Computed values of elastic constant C44, longitudinal speed of sound, bulk modulus and Drude plasma energy for crystals with the fcc structure

Calculations with r2SCAN in the unnamed code give the elastic constant C44, longitudinal speed of sound, bulk modulus and Drude plasma energy listed below for 9 crystals with the fcc structure.

| crystal | C44 (GPa) | longitudinal speed of sound (km/s) | bulk modulus (GPa) | Drude plasma energy (eV) |
|---|---|---|---|---|
| Ag | 45.2 | 3.712 | 103 | 9.34 |
| Re | 244.4 | 5.597 | 386 | 9.59 |
| Ca | 16.7 | 4.404 | 18 | 4.64 |
| Ir | 279.5 | 5.572 | 377 | 10.78 |
| Rh | 199.2 | 6.346 | 283 | 10.32 |
| Hf | 72.0 | 3.586 | 103 | 6.10 |
| Zr | 50.8 | 4.551 | 89 | 6.54 |
| Cu | 91.5 | 5.096 | 163 | 9.26 |
| Tc | 180.7 | 6.692 | 318 | 10.57 |

The table shows a tendency for the Drude plasma energy to be higher in crystals whose bulk modulus is higher. An exception is found in Re and Tc: although the bulk modulus of Re is higher (386 GPa against 318 GPa), its Drude plasma energy is lower than that of Tc (9.59 eV against 10.57 eV). The highest Drude plasma energy in the table belongs to Ir, at 10.78 eV, and the lowest to Ca, at 4.64 eV.